Computed ionisation energy, surface energy and mean nearest-neighbour distance for films with (100) faces

The table lists the ionisation energy, surface energy and mean nearest-neighbour distance of 9 films with (100) faces, as calculated with PBEsol in VASP.

```
crystal          crystal structure    film  ionisation energy (eV)  surface energy (J/m²)  mean nearest-neighbour distance (Å)
GeO2(100)                 P4_12_12   5.0 Å                   8.428                   0.50                                 1.76
MgGeO3(100)                   C2/m  18.5 Å                   7.918                   0.36                                 1.81
TiO2(100)                 P4_2/mnm   9.2 Å                   7.691                   0.81                                 1.85
AlGa4N5(100)                   I-4   7.1 Å                   5.773                   3.49                                 1.87
HfTiO4(100)                  I-4m2   3.9 Å                   7.231                   0.74                                 1.89
LiNiO2(100)                   C2/m   9.5 Å                   6.343                   1.22                                 1.90
Al2InAsP2(100)                Imm2   8.0 Å                   5.443                   0.79                                 2.39
Ga3As2P(100)                 I-4m2   5.9 Å                   5.080                   0.79                                 2.40
AlInAg2Se4(100)                I-4   9.0 Å                   5.733                   0.61                                 2.43
```

In general, the mean nearest-neighbour distance is smaller where the ionisation energy is higher. An exception is seen for HfTiO4(100) and AlGa4N5(100): HfTiO4(100) has the higher ionisation energy of the two (7.231 eV against 5.773 eV), yet its mean nearest-neighbour distance is larger (1.89 Å against 1.87 Å). A similar ionisation energy, 5.773 eV for AlGa4N5(100) and 5.733 eV for AlInAg2Se4(100), is accompanied by a clearly different mean nearest-neighbour distance: 1.87 Å and 2.43 Å respectively. GeO2(100) shows the highest ionisation energy of the table and Ga3As2P(100) the lowest.